# Crystals of space group I-42m that contain germanium and their mean nearest-neighbour distance, formation energy, density and band gap

This covers 13 crystals of space group I-42m that contain germanium. For each one the table gives mean nearest-neighbour distance, formation energy, density and band gap, calculated with r2SCAN in GPAW 26.7.0.

| crystal | mean nearest-neighbour distance (Å) | formation energy (eV/atom) | density (g/cm³) | band gap (eV) |
|---|---|---|---|---|
| Zr4Ag4Si5Ge3 | 2.711 | -0.357 | 6.88 | 0.0 |
| ZnCu2GeTe4 | 2.577 | -0.241 | 5.94 | 0.0 |
| CdAu2GeTe4 | 2.691 | -0.161 | 7.18 | 0.0 |
| CoCu2GeTe4 | 2.563 | -0.119 | 6.04 | 0.0 |
| AlCo4Si3Ge4 | 2.346 | -0.190 | 6.40 | 0.0 |
| CdCu2GeSe4 | 2.440 | -0.419 | 5.63 | 0.1 |
| MgAg2GeSe4 | 2.476 | -0.529 | 5.03 | 0.6 |
| CaCu2GeTe4 | 2.668 | -0.469 | 5.15 | 0.8 |
| ZnAg2GeS4 | 2.332 | -0.473 | 4.66 | 1.0 |
| Li2CdGeTe4 | 2.663 | -0.605 | 4.73 | 1.1 |
| In2CdGeP4 | 2.423 | -0.276 | 4.65 | 1.1 |
| Li2MgGeSe4 | 2.438 | -1.046 | 3.67 | 2.2 |
| Na2SrGeS4 | 2.452 | -1.363 | 2.88 | 2.9 |

Crystals with a larger band gap mostly have a lower density. It's a tendency, not a rule. Compare CaCu2GeTe4 with MgAg2GeSe4. CaCu2GeTe4 has a larger band gap (0.8 eV against 0.6 eV). Its density, though, is higher: 5.15 g/cm³ against 5.03 g/cm³.